## Debye temperature, Young's modulus and bulk modulus of crystals that contain copper

MACE calculations with MACE-MPA-0 give the Debye temperature, Young's modulus and bulk modulus of the 9 crystals that contain copper listed here. Whether every one of these crystals can be made is not shown by these calculations. Some exist only on paper.

```
crystal      structure  elastic Debye temperature (K)  Young's modulus (GPa)  bulk modulus (GPa)
HfTiAlCuO6          R3                         482.62                  173.8                 172
Co3Cu       Cu3Au type                         468.81                  229.7                 185
GdYCuO4           Cmcm                         420.24                  159.0                 151
AlCuW             Imma                         404.59                  246.3                 216
NiCu4             R-3m                         366.25                  146.2                 142
BaSr3Cu4O8          Cm                         357.99                   98.5                  83
BaSrCu2O4          P-1                         349.82                   98.9                  84
InCuAgAu          Pmm2                         169.42                   54.2                  83
CuPbTe2         P4/mmm                         157.56                   42.3                  44
```

Young's modulus and bulk modulus tend to increase together across the table. AlCuW has the highest bulk modulus (216 GPa), CuPbTe2 the lowest (44 GPa).